# Comparing density of states near the Fermi level and mean nearest-neighbour distance across single layers

I calculated the density of states near the Fermi level and mean nearest-neighbour distance of 16 single layers with optB88-vdW. The program used was CP2K. The results are collected in the table.

```
crystal      DOS within 0.2 eV of the Fermi level (states/eV per atom)  mean nearest-neighbour distance (Å)
NbO2                                                               1.0                               2.0905
ScCuAsCl                                                           1.0                               2.4958
NbSe2                                                              0.9                               2.6279
PtSeS                                                              0.9                               2.4706
TaSeS                                                              0.9                               2.5275
MoSnTe4                                                            0.8                               2.8757
SnTeSe                                                             0.7                               2.9672
TiWSe4                                                             0.5                               2.5624
HfSnTe4                                                            0.4                               2.9241
Pt3Ge5Se5S3                                                        0.4                               2.4890
HfTaSe2S2                                                          0.4                               2.5381
HfTiTe4                                                            0.4                               2.8345
TaMo2SeS5                                                          0.3                               2.4469
TaW2SeS5                                                           0.3                               2.4442
Si3SnPbC3                                                          0.2                               2.0728
TiTaSnSe6                                                          0.2                               2.5611
```

The mean nearest-neighbour distance does not show a clear connection to the density of states near the Fermi level here. The mean nearest-neighbour distance of TaSeS (2.5275 Å) is almost equal to that of HfTaSe2S2 (2.5381 Å). Yet the density of states near the Fermi level differs clearly, with 0.9 states/eV per atom for TaSeS and 0.4 states/eV per atom for HfTaSe2S2.